Calculated shear modulus, formation energy and elastic constant C11 of 14 crystals of space group R3 are given below. Method: PBEsol. Program: VASP.

| crystal | shear modulus (GPa) | formation energy (eV/atom) | C11 (GPa) |
|---|---|---|---|
| MgHf2ZnO6 | 63.1 | -2.990 | 303.5 |
| Sc2TiBiO6 | 57.5 | -2.832 | 261.7 |
| Li2TiWO6 | 45.0 | -2.549 | 231.8 |
| ScGa2BiO6 | 65.5 | -2.151 | 286.8 |
| Li2TaBiO6 | 81.9 | -2.031 | 213.1 |
| MgZnGeSnO6 | 75.7 | -1.936 | 322.0 |
| CsCdP3O6 | 20.0 | -1.779 | 52.8 |
| NaSn2BiO6 | 63.7 | -1.639 | 230.6 |
| KHgAs3O6 | 8.1 | -1.173 | 39.6 |
| ScAl2InSe6 | 30.4 | -0.914 | 115.9 |
| Al2Ga3InN6 | 99.1 | -0.802 | 329.2 |
| ScAlGa2Se6 | 20.4 | -0.794 | 113.7 |
| Hf3Sn3N8 | 27.9 | -0.674 | 168.4 |
| AlGa4InP6 | 46.4 | -0.382 | 148.4 |

The table shows a tendency toward a higher elastic constant C11 in crystals with a higher shear modulus. Against the tendency: shear modulus 81.9 GPa for Li2TaBiO6 and 63.1 GPa for MgHf2ZnO6, elastic constant C11 213.1 GPa and 303.5 GPa. The elastic constant C11 of Li2TaBiO6 is thus lower despite its higher shear modulus.